Maximum shift of a host atom, density of states near the Fermi level, outward shift of the neighbours and defect formation energy across a set of point defects in crystals that contain copper

For this report, 11 point defects in crystals that contain copper were studied. Their maximum shift of a host atom, density of states near the Fermi level, outward shift of the neighbours and defect formation energy, as calculated with PBEsol in VASP, are shown in the table.

```
crystal       crystal structure                                                                        defect  max. shift of a host atom (Å)  DOS within 0.4 eV of the Fermi level (states/eV per atom)  mean outward shift of neighbours (Å)  defect formation energy (eV)
Ba2CuHgO4                P4/mmm                                           Hg-on-Ba antisite, cell of 32 atoms                           0.05                                                       0.12                                 -0.01                          6.25
Ba2LaTlCu2O7               Pmm2                                     O vacancy (site 1 of 4), cell of 25 atoms                           0.11                                                       0.13                                  0.02                          2.87
MgCuSb                    I-4m2  Cu-on-Sb antisite, −1.5% biaxial strain in the (001) plane, cell of 24 atoms                           0.13                                                       0.19                                  0.00                          1.61
Al3Cu3AgPt5                P2/m                   Cu-on-Al antisite (next to 4 Cu and 8 Pt), cell of 24 atoms                           0.07                                                       0.24                                  0.00                          1.71
Al3CuPt                    P3m1                                           Al-on-Cu antisite, cell of 30 atoms                           0.14                                                       0.25                                  0.06                          1.39
CuAu3                Cu3Au type                                                  Au vacancy, cell of 31 atoms                           0.09                                                       0.28                                 -0.06                          0.80
Cu3Au                Cu3Au type                                                  Cu vacancy, cell of 31 atoms                           0.06                                                       0.29                                 -0.02                          0.94
AlCu                       R-3m                                           Al-on-Cu antisite, cell of 32 atoms                           0.08                                                       0.31                                  0.03                          0.09
Al3Cu2Ag                   P2/m                    Al vacancy (next to 4 Ag, 6 Al and 2 Cu), cell of 35 atoms                           0.07                                                       0.32                                 -0.03                          0.61
ZnCuO2                     Pmma                                           Cu-on-Zn antisite, cell of 32 atoms                           0.25                                                       0.33                                 -0.01                          0.97
Ta2Cu3Ag                   P3m1                   Ag-on-Ta antisite (next to 6 Cu and 6 Ta), cell of 24 atoms                           0.07                                                       0.55                                  0.00                          0.52
```

Crystals with a higher density of states near the Fermi level mostly have a lower defect formation energy, although this is a tendency and not a strict rule. The Cu-on-Zn antisite in ZnCuO2 departs from this tendency: its density of states near the Fermi level is higher than that of the Au vacancy in CuAu3 (0.33 states/eV per atom against 0.28 states/eV per atom), yet its defect formation energy is higher (0.97 eV against 0.80 eV). The Ag-on-Ta antisite in Ta2Cu3Ag has the highest density of states near the Fermi level in the table (0.55 states/eV per atom), while the lowest density of states near the Fermi level belongs to the Hg-on-Ba antisite in Ba2CuHgO4 (0.12 states/eV per atom). If the table is split, the 3 crystals that contain silver give a mean density of states near the Fermi level of 0.37 states/eV per atom, and the remaining crystals give 0.24 states/eV per atom.

The defect energies are for neutral defects, with atoms exchanged with the pure elements.